Calculated density of states near the Fermi level and maximum atomic spin moment for crystals of space group P3m1

We calculated the density of states near the Fermi level and maximum atomic spin moment of 6 crystals of space group P3m1 with rSCAN. The calculations were run in GPAW 26.7.0, and the results are collected in the table below. All structures were first relaxed with PBEsol. Only then were the listed properties calculated, with a different method. The mean atomic mass is not a result of the calculations. It follows directly from the chemical formula.

```
crystal	mean atomic mass (u)	DOS within 0.2 eV of the Fermi level (states/eV per atom)	max. spin moment of an atom (μB)
FeCoPt	103	0.923	3.032
TiSi2SnC2	41	0.341	0.262
FeCoCu	59	1.009	2.712
Co2NCl	42	0.652	1.881
NiCu	61	0.955	0.665
TiWCN	64	0.138	0.560
```

The highest density of states near the Fermi level in the table belongs to FeCoCu (1.009 states/eV per atom). The lowest density of states near the Fermi level belongs to TiWCN (0.138 states/eV per atom). The maximum atomic spin moment and the density of states near the Fermi level tend to go together here. Where the maximum atomic spin moment is larger, the density of states near the Fermi level is mostly higher as well. FeCoPt and FeCoCu show an exception. The maximum atomic spin moment is larger for FeCoPt (3.032 μB, against 2.712 μB for FeCoCu), yet the density of states near the Fermi level of FeCoPt is lower: 0.923 states/eV per atom against 1.009 states/eV per atom. A mean density of states near the Fermi level of 0.861 states/eV per atom is found for the 3 crystals that contain cobalt, against 0.478 states/eV per atom for all other crystals in the table.